For 21 crystals that contain nitrogen we compute the elastic constant C12, Poisson's ratio and elastic constant C44 with SevenNet-l3i5, using SevenNet 0.13.0, and collect the results in the table below.

\begin{tabular}{lrrrr}
\hline
crystal & structure & C12 (GPa) & Poisson's ratio & C44 (GPa) \\
\hline
Ti2VCN2 & I4mm & 173.49 & 0.27 & 116.70 \\
TiNb2CN2 & P3m1 & 169.05 & 0.30 & 143.84 \\
Al3NiN & Pm-3m & 177.99 & 0.38 & 52.11 \\
Hf5CN4 & R-3m & 173.76 & 0.29 & 143.10 \\
Hf4Al2CN & P-3m1 & 104.58 & 0.31 & 69.54 \\
Y2Sc3InN6 & P3m1 & 111.32 & 0.25 & 97.36 \\
GaInN2 & P-4m2 & 58.17 & 0.31 & 95.42 \\
Co4N & Pm-3m & 171.74 & 0.39 & 45.20 \\
Ta2WCN2 & P3m1 & 245.25 & 0.30 & 154.16 \\
Ti2GaN & R3m & 104.08 & 0.32 & 53.88 \\
TiV4CN4 & P3m1 & 264.06 & 0.30 & 117.48 \\
In2AsN & P-4m2 & 53.57 & 0.37 & 27.15 \\
Zr2HfTiN4 & I-4m2 & 140.44 & 0.29 & 100.78 \\
Ti4C3N & Pm-3m & 125.11 & 0.23 & 156.08 \\
Hf2SiGe3N8 & R-3m & 182.80 & 0.36 & 55.74 \\
Zr2HfN3 & I4/mmm & 216.55 & 0.29 & 99.60 \\
ZrMoN2 & P-6m2 & 215.58 & 0.36 & 118.53 \\
Ti2NbCN2 & P3m1 & 202.36 & 0.29 & 159.87 \\
Ti2NbCN2 & I4mm & 211.08 & 0.26 & 128.37 \\
HfVCN & P4/mmm & 246.25 & 0.28 & 115.62 \\
Nb4VN5 & I4/m & 258.54 & 0.38 & 46.48 \\
\hline
\end{tabular}

On the whole, the Poisson's ratio falls as the elastic constant C44 rises, although the trend admits exceptions. TiNb2CN2 and Y2Sc3InN6 depart from the trend. With an elastic constant C44 of 143.84 GPa, TiNb2CN2 exceeds Y2Sc3InN6 (97.36 GPa), yet the Poisson's ratio of TiNb2CN2, 0.30, is higher than that of Y2Sc3InN6, 0.25. A near match in elastic constant C44 between Ta2WCN2 (154.16 GPa) and Ti4C3N (156.08 GPa) does not carry over to the Poisson's ratio, which is 0.30 for the one and 0.23 for the other.